Here we have 11 sheets that contain selenium, and for each one the table lists the effective hole mass and effective electron mass, all calculated with r2SCAN in VASP. For the structures, we used ones already relaxed with PBE+D3(BJ), a separate method from the one used here.

```
crystal              form  hole mass (mₑ)  electron mass (mₑ)
MoSe2            3 layers           0.902                 0.7
WSeS             3 layers           0.653                 0.6
Mo2SeS3      single layer           0.593                 0.5
HfSeS        single layer           0.223                 0.4
ZrSe2            2 layers           0.199                 0.4
SnSeS        single layer           0.376                 0.3
Sn3Se4S2     single layer           0.828                 0.3
SnSe2        single layer           0.382                 0.3
ScSbTeSe2    single layer           0.288                 0.2
MgIn2Se4         2 layers           1.276                 0.2
BiSb3Te2Se4      2 layers           1.424                 0.1
```

Knowing the effective hole mass of one of these crystals wouldn't let us guess its effective electron mass with any confidence. Of all the crystals here, MoSe2 gives the largest effective electron mass, 0.7 mₑ, and BiSb3Te2Se4 the smallest effective electron mass, 0.1 mₑ.